**Calculated volume per atom and shear modulus of crystals that contain tantalum**

The table below lists the volume per atom and shear modulus of 8 crystals that contain tantalum, as calculated with PET-OMat-S in UPET. The mean atomic mass is included for reference. It is determined by the formula, not by the calculations.

| crystal | structure | volume per atom (Å³) | shear modulus (GPa) | mean atomic mass (u) |
|---|---|---|---|---|
| Ta4P3C | Pm-3m | 15.033 | 80 | 104 |
| Ta2WMoSi8 | Cmm2 | 14.188 | 141 | 72 |
| Hf2Ta3C5 | Immm | 11.692 | 188 | 96 |
| TaAl2 | Cmmm | 16.230 | 72 | 78 |
| TaNbMo2 | C2/m | 16.920 | 59 | 116 |
| TaVTe4Se4 | P2 | 25.646 | 23 | 106 |
| Ta4CN | P-3 | 13.718 | 121 | 125 |
| Ta2Co3Ru3 | Pmmm | 13.475 | 109 | 105 |

The highest shear modulus in the table belongs to Hf2Ta3C5 (188 GPa). The lowest belongs to TaVTe4Se4 (23 GPa). The volume per atom tends to decrease as the shear modulus increases. Crystals whose shear modulus is higher mostly show a smaller volume per atom. The tendency is not followed by Ta2WMoSi8 and Ta2Co3Ru3. Here Ta2WMoSi8 has the higher shear modulus, 141 GPa compared with 109 GPa, while its volume per atom of 14.188 Å³ is larger than the value of 13.475 Å³ for Ta2Co3Ru3.